### Results for crystals that contain lithium: mean nearest-neighbour distance, formation energy and band gap

For 17 crystals that contain lithium, the mean nearest-neighbour distance, formation energy and band gap were calculated with PBEsol in VASP. The results are given in the following table. The values of mean atomic mass were taken from the formulas and are not outputs of the calculations. It should be noted that PBEsol generally gives band gaps below the measured ones.

| crystal | structure | mean nearest-neighbour distance (Å) | mean atomic mass (u) | formation energy (eV/atom) | band gap (eV) |
|---|---|---|---|---|---|
| RbLiH2O2 | Pm | 1.4048 | 21.1 | -1.4132 | 2.99 |
| Li8PbO6 | R-3 | 1.9299 | 23.9 | -1.7692 | 2.54 |
| Li4Ta3NbO12 | R3 | 1.9386 | 42.8 | -2.7620 | 3.54 |
| NaLiMn3O6 | C2 | 1.9543 | 26.4 | -1.8140 | 0.24 |
| LiAgCS3 | Cc | 1.9544 | 37.2 | -0.2111 | 0.97 |
| SrLi4N2 | I4_1/amd | 2.0560 | 20.5 | -0.5099 | 1.00 |
| KLiTaNbO6 | F-43m | 2.1422 | 41.6 | -2.6355 | 1.85 |
| Na3LiNb4N8 | R-3m | 2.1807 | 35.0 | -0.9475 | 0.99 |
| LiAgS | Pnma | 2.3863 | 49.0 | -0.6203 | 1.65 |
| LiLaW2Se8 | I-4 | 2.4419 | 95.4 | -0.5262 | 0.39 |
| LiTlNi2 | P6_3/mmc | 2.4618 | 82.2 | 0.0510 | 0.00 |
| LiGaS2 | R-3m | 2.4916 | 35.2 | -0.9260 | 1.17 |
| RbKLiInCl6 | F-43m | 2.7169 | 45.9 | -1.6635 | 2.93 |
| Na5LiBr2Cl4 | C2 | 2.7315 | 35.3 | -1.7713 | 4.50 |
| LiAu3 | P6_3/mmc | 2.7636 | 149.5 | -0.3528 | 0.00 |
| Li2InSbSe4 | I-4m2 | 2.7655 | 70.8 | -0.7116 | 0.00 |
| LiIn2 | CdI2 type | 2.9522 | 78.9 | -0.1692 | 0.00 |

A tendency is apparent: where the formation energy is higher, the band gap is usually smaller. The tendency is not followed by LiAgS and NaLiMn3O6. Here LiAgS has the higher formation energy, -0.6203 eV/atom compared with -1.8140 eV/atom, while its band gap of 1.65 eV is larger than the value of 0.24 eV for NaLiMn3O6. Li8PbO6 and Na5LiBr2Cl4 have almost equal formation energies, -1.7692 eV/atom and -1.7713 eV/atom. Their band gaps, however, are clearly different: 2.54 eV and 4.50 eV. The 5 crystals that contain oxygen have a mean formation energy of -2.0788 eV/atom, compared with -0.6965 eV/atom for the remaining crystals. At 0.0510 eV/atom, the formation energy of LiTlNi2 is the highest in this set. That of Li4Ta3NbO12, at -2.7620 eV/atom, is the lowest.